The table below lists density of states near the Fermi level, surface energy, net spin moment per atom and work function for 8 films with (010) faces, all calculated with PBE in VASP.

| crystal | crystal structure | film | DOS within 0.2 eV of the Fermi level (states/eV per atom) | surface energy (J/m²) | net moment per atom (μB) | work function (eV) |
|---|---|---|---|---|---|---|
| TaVO4(010) | Cmmm | 13.5 Å | 0.54 | 0.5 | 0.33 | 4.802 |
| TiRuO4(010) | Cmmm | 6.7 Å | 0.53 | 0.5 | 0.30 | 5.802 |
| Al3CoNi2(010) | Cmmm | 12.3 Å | 0.57 | 1.6 | 0.00 | 4.844 |
| NbMn(010) | Cmmm | 11.3 Å | 1.01 | 1.9 | 0.43 | 4.389 |
| Fe2NiPt(010) | C2/m | 6.7 Å | 1.02 | 2.0 | 1.75 | 4.430 |
| NbMnP(010) | Pnma | 5.4 Å | 0.87 | 2.4 | 0.82 | 4.285 |
| FeB(010) | Pnma | 5.9 Å | 0.95 | 3.1 | 0.68 | 4.859 |
| FeCoB2(010) | Amm2 | 7.2 Å | 0.89 | 3.2 | 0.41 | 4.758 |

Density of states near the Fermi level and net spin moment per atom tend to go up together here: where the density of states near the Fermi level is higher, the net spin moment per atom is mostly larger as well. Compare NbMn(010) with NbMnP(010): density of states near the Fermi level is 1.01 states/eV per atom and 0.87 states/eV per atom, net spin moment per atom is 0.43 μB and 0.82 μB. So NbMn(010) has the higher density of states near the Fermi level but the smaller net spin moment per atom. The 3 crystals that contain iron have a mean density of states near the Fermi level of 0.95 states/eV per atom. For the others the mean is 0.70 states/eV per atom.